Point defects in crystals that contain tin and their maximum shift of a host atom, gap between filled and empty levels and outward shift of the neighbours

In this section we compare 11 point defects in crystals that contain tin. With PBE+D3(BJ) in the unnamed code, we calculate their maximum shift of a host atom, gap between filled and empty levels and outward shift of the neighbours, which the table lists.

| crystal | crystal structure | defect | max. shift of a host atom (Å) | gap between filled and empty levels (eV) | mean outward shift of neighbours (Å) |
|---|---|---|---|---|---|
| PtSnSe2S2 | P3m1 | Sn-on-Se antisite (next to 3 Pt), cell of 24 atoms | 0.21 | 0.0 | 0.00 |
| Zr2Sn2Se5S3 | Cm | Sn vacancy (next to 1 S and 5 Se), cell of 23 atoms | 1.10 | 0.0 | -0.34 |
| TiSnSeS3 | P3m1 | Ti-on-Sn antisite, +1.6% biaxial strain in the (0001) plane, cell of 24 atoms | 0.13 | 0.0 | -0.10 |
| SiSnS4 | P-4m2 | S vacancy (next to 2 Sn), cell of 23 atoms | 0.25 | 0.0 | -0.24 |
| TiSn2Se3S3 | P3m1 | Se-on-S antisite (site 2 of 3), cell of 36 atoms | 0.06 | 0.2 | 0.03 |
| Pt2SnS6 | P-3m1 | S-on-Sn antisite, cell of 36 atoms | 0.10 | 0.3 | -0.09 |
| SnS2 | CdI2 type | Sn vacancy, +1.6% biaxial strain in the (0001) plane, cell of 26 atoms | 0.75 | 0.4 | -0.01 |
| PtSnSeS3 | P3m1 | Se-on-S antisite (site 2 of 3), −0.8% biaxial strain in the (0001) plane, cell of 24 atoms | 0.07 | 0.5 | 0.03 |
| HfSnSe2S2 | P3m1 | Sn vacancy, cell of 23 atoms | 1.73 | 0.6 | 0.12 |
| SnPbO3 | Cmcm | Sn vacancy, cell of 29 atoms | 1.23 | 0.6 | 0.28 |
| ZnSn3O4 | P-1 | Zn-on-Sn antisite (site 2 of 3), cell of 32 atoms | 0.12 | 1.0 | 0.05 |

Of all the crystals here, the Sn vacancy in HfSnSe2S2 shows the largest maximum shift of a host atom, at 1.73 Å, while the Se-on-S antisite in TiSn2Se3S3 shows the smallest maximum shift of a host atom, at 0.06 Å. The gap between filled and empty levels does not follow the maximum shift of a host atom in any clear way here. The mean maximum shift of a host atom is 0.13 Å for the 3 crystals that contain platinum, compared with 0.67 Å for the rest of the table.